We calculated the minimum direct gaps of 7 crystals of space group P4mm with LDA. The calculations used VASP 6.6.1. The table gives the results. Structural relaxation was done separately, with PBE+D3(BJ). The mean atomic mass comes from the chemical formula, not from the calculations.

| crystal | minimum direct gap (eV) | mean atomic mass (u) |
|---|---|---|
| SrCa2SnF8 | 3.71 | 36.5 |
| Ca2SnPbF8 | 3.23 | 46.5 |
| Ca2CdSnF8 | 3.08 | 38.6 |
| Ca2CdSnCl8 | 2.18 | 49.6 |
| MgSnO2 | 1.83 | 43.8 |
| ZnSnO2 | 1.74 | 54.0 |
| CdSnO2 | 1.00 | 65.8 |

The minimum direct gap largely runs against the mean atomic mass. Crystals with a higher mean atomic mass mostly show a smaller minimum direct gap. Compare Ca2SnPbF8 with Ca2CdSnF8. The mean atomic mass of Ca2SnPbF8 is higher, at 46.5 u against 38.6 u. But its minimum direct gap is larger, at 3.23 eV against 3.08 eV. For the 3 crystals that contain fluorine, the minimum direct gap averages 3.34 eV. The remaining crystals average 1.69 eV. The minimum direct gap is largest for SrCa2SnF8, at 3.71 eV, and smallest for CdSnO2, at 1.00 eV.